We compute the net spin moment per atom and density of states near the Fermi level of 11 crystals that contain ruthenium with r2SCAN, using VASP 6.6.1, and collect the results in the table below. All calculations use structures that we first relax with PBEsol. Unlike the other columns, the mean atomic mass is not a calculated result. It follows from the formula alone.

```
crystal    structure  mean atomic mass (u)  net moment per atom (μB)  DOS within 0.2 eV of the Fermi level (states/eV per atom)
ScFe2RuO6         R3                 35.37                      0.10                                                      0.329
ZrRuN2        P4/mmm                 55.08                      0.11                                                      0.558
BaRu2PbO6      I-42m                 64.27                      0.40                                                      0.261
Co5NiRu2      P4/mmm                 69.44                      1.28                                                      1.073
RuBiO3           R3m                 71.61                      0.20                                                      0.310
Al3CoPtRu       P4mm                 72.67                      0.07                                                      0.286
CoNiRu2         P3m1                 79.94                      0.62                                                      0.954
Ti3Ru5         Im-3m                 81.12                      0.29                                                      0.715
CoRu2       fluorite                 87.02                      0.70                                                      1.177
CoAgPtRu        Pmmm                115.74                      1.16                                                      0.732
Ta2FeRu       P4/mmm                129.70                      0.38                                                      0.560
```

The density of states near the Fermi level and the net spin moment per atom follow a common trend: where the density of states near the Fermi level is higher, the net spin moment per atom is usually larger too. Compared with BaRu2PbO6, ZrRuN2 has a higher density of states near the Fermi level (0.558 states/eV per atom against 0.261 states/eV per atom), yet a smaller net spin moment per atom (0.11 μB against 0.40 μB), contrary to the trend.